Each of the 10 films that contain silicon below appears with its surface energy, density of states near the Fermi level and work function. The values come from calculations with PBEsol in Quantum ESPRESSO.

```
crystal           crystal structure    film  surface energy (J/m²)  DOS within 0.2 eV of the Fermi level (states/eV per atom)  work function (eV)
Si2C(11-20)                    P3m1   4.8 Å                  1.662                                                       0.37               5.152
RuSi(110)                 CsCl type   6.2 Å                  1.991                                                       0.53               4.982
CoNiSi2(100)                 Pmn2_1   7.8 Å                  2.343                                                       0.48               4.714
Ni2Pd3PtSi3(010)               Amm2   5.3 Å                  2.158                                                       0.35               4.752
PtIrSi2(010)                 Pmc2_1  18.1 Å                  2.412                                                       0.17               4.782
HfTiSi2(100)                 Pmn2_1   7.4 Å                  2.138                                                       0.60               3.831
CoCuSiGe(010)                Pmc2_1  11.5 Å                  1.748                                                       0.54               4.079
TiSi2(010)                     Fddd   6.1 Å                  2.145                                                       0.61               4.745
MnCo2Si(110)                Heusler   7.9 Å                  2.486                                                       0.71               4.904
TiSi(100)                      Cmmm   9.0 Å                  1.802                                                       0.78               3.931
```

The density of states near the Fermi level varies from crystal to crystal without any evident link to the surface energy. With almost equal surface energy (2.158 J/m² for Ni2Pd3PtSi3(010), 2.145 J/m² for TiSi2(010)), the two crystals still reach quite different values of density of states near the Fermi level, 0.35 states/eV per atom and 0.61 states/eV per atom. At the top of the range in surface energy stands MnCo2Si(110) with 2.486 J/m². At the bottom stands Si2C(11-20) with 1.662 J/m².